I calculated the formation energy and density of states at the Fermi level of 8 crystals that contain tin with PBE in VASP, and the results are in the table below.

```
crystal	structure	formation energy (eV/atom)	DOS at the Fermi level (states/eV per atom)
Si2Sn	antifluorite	0.744	0.64
NiRe2Sn	Ama2	0.284	0.71
VCr2Sn	Ama2	0.125	0.43
Ni6Sn2C	P-62m	0.038	0.34
ZrSnH4	R-3m	-0.050	0.31
Ag3Au3Sn2	Pm	-0.067	0.31
Li2In3Sn2Pb	Pmmm	-0.140	0.45
Ti2NiSn	Ama2	-0.265	0.91
```

In this table, the density of states at the Fermi level and the formation energy are not related in any clear way. Taking the 3 crystals that contain nickel on their own, their density of states at the Fermi level averages 0.65 states/eV per atom, against 0.43 states/eV per atom for the rest.